**Minimum optical phonon frequency, volume per atom and density across crystals that contain copper**

This table covers 14 crystals that contain copper and gives minimum optical phonon frequency, volume per atom and density for each. The values come from HISS calculations run in the unnamed code.

```
crystal     structure  min. optical phonon at Γ (cm⁻¹)  volume per atom (Å³)  density (g/cm³)
Cu3N        ReO3 type                           109.96                13.828            6.144
AlCu2BS4          I-4                            90.89                16.235            3.748
CaCuP        P6_3/mmc                           103.34                18.498            4.027
Sr2NiCuAs2      P-6m2                            77.19                21.861            5.663
AlCuS2          I-42d                            83.96                18.528            3.465
CaCuAs       P6_3/mmc                            83.01                20.043            4.931
TiAlCu2        P4/mmm                           142.99                13.758            6.093
CaCuSb       P6_3/mmc                            63.12                23.653            5.274
LaCuO2       P6_3/mmc                            33.39                18.023            5.400
GaCuSe2         I-42d                            67.94                21.823            5.540
Y3Zn2Cu        P4/mmm                            77.70                22.556            5.657
SrCuSeF        P4/nmm                            67.23                18.313            5.647
Cu2Ru       CdI2 type                           101.68                12.454           10.141
MnAlCu2       Heusler                           128.49                13.715            6.327
```

- TiAlCu2 has the highest minimum optical phonon frequency in the table, 142.99 cm⁻¹. LaCuO2 has the lowest minimum optical phonon frequency, 33.39 cm⁻¹.
- Volume per atom and minimum optical phonon frequency run in opposite directions, as a rule. A larger volume per atom mostly comes with a lower minimum optical phonon frequency.
- Exceptions exist. Take Y3Zn2Cu: its volume per atom, 22.556 Å³, is larger than that of LaCuO2, 18.023 Å³. Yet its minimum optical phonon frequency, 77.70 cm⁻¹, is higher than that of LaCuO2, 33.39 cm⁻¹.
- Compare also CaCuAs and SrCuSeF. CaCuAs has the larger volume per atom: 20.043 Å³, while SrCuSeF has 18.313 Å³. Its minimum optical phonon frequency is nevertheless higher: 83.01 cm⁻¹, while SrCuSeF has 67.23 cm⁻¹.
- Down one group of the periodic table: CaCuP 103.34 cm⁻¹, CaCuAs 83.01 cm⁻¹, CaCuSb 63.12 cm⁻¹. The minimum optical phonon frequency falls at each step.
- Split the table. The 4 crystals that contain aluminium average 111.58 cm⁻¹ in minimum optical phonon frequency, the remaining ones 78.46 cm⁻¹.